The table lists the volume per atom and minimum direct gap of 11 crystals of four elements, calculated with HISS in the unnamed code.

| crystal | volume per atom (Å³) | minimum direct gap (eV) |
|---|---|---|
| Zr2SiGeO8 (I-4m2) | 11.18 | 7.83 |
| MgGaInO4 (R3m) | 11.39 | 5.08 |
| Al2Cu2SeS3 (C2) | 19.28 | 3.48 |
| AlInAu2O4 (R-3m) | 12.70 | 3.28 |
| Ga2Cu2Se3S (C2) | 20.99 | 2.18 |
| Lu2TaN3O (Immm) | 13.04 | 1.77 |
| ZnInCuSe3 (Cm) | 23.92 | 1.48 |
| Al2In2P3N (Pmm2) | 19.59 | 1.28 |
| Cu2ZnSnSe4 (I-42m) | 23.11 | 1.21 |
| MgGaInSe4 (R3m) | 25.49 | 0.83 |
| Ga6SbAs4P (P3m1) | 22.95 | 0.75 |

The minimum direct gap ranges from 0.75 eV for Ga6SbAs4P to 7.83 eV for Zr2SiGeO8. Crystals with a larger minimum direct gap tend to have a smaller volume per atom. Compare ZnInCuSe3 and Ga6SbAs4P: minimum direct gap 1.48 eV and 0.75 eV, volume per atom 23.92 Å³ and 22.95 Å³. Despite the larger minimum direct gap, ZnInCuSe3 has the larger volume per atom. Splitting the table into the 4 crystals that contain oxygen and the rest gives mean minimum direct gaps of 4.49 eV and 1.60 eV.

Some of the crystals exist only on paper. The calculations do not settle which can be made.